Using PET-OMat-S in UPET, the change in volume per atom and distance to the site's neighbours were calculated for 7 point defects in crystals that contain nitrogen, and these values make up the table below.

| crystal | crystal structure | defect | change in volume (%) | mean distance to neighbours (Å) |
|---|---|---|---|---|
| Sc2AlInN4 | I-4m2 | Ga-doped, cell of 32 atoms | -0.9 | 2.26 |
| Y3Sc2In3N8 | Pm | Ti-doped, cell of 32 atoms | -0.6 | 2.01 |
| Al5InN6 | Cm | C-doped, cell of 36 atoms | 1.1 | 1.97 |
| In4PN3 | Pmm2 | 12.5% Hg | 1.3 | 2.36 |
| MgSnN2 | P3m1 | 12.5% O | 1.8 | 2.20 |
| Si5GeN8 | Pm | 10% Ga | 2.4 | 1.87 |
| HfTi5N6 | P2/m | 20% Pb | 13.0 | 2.49 |

The distance to the site's neighbours does not follow the change in volume per atom in any obvious pattern across this set of crystals. The mean change in volume per atom of the other crystals is 5.7 %, while the 4 that contain indium reach a mean of 0.2 %.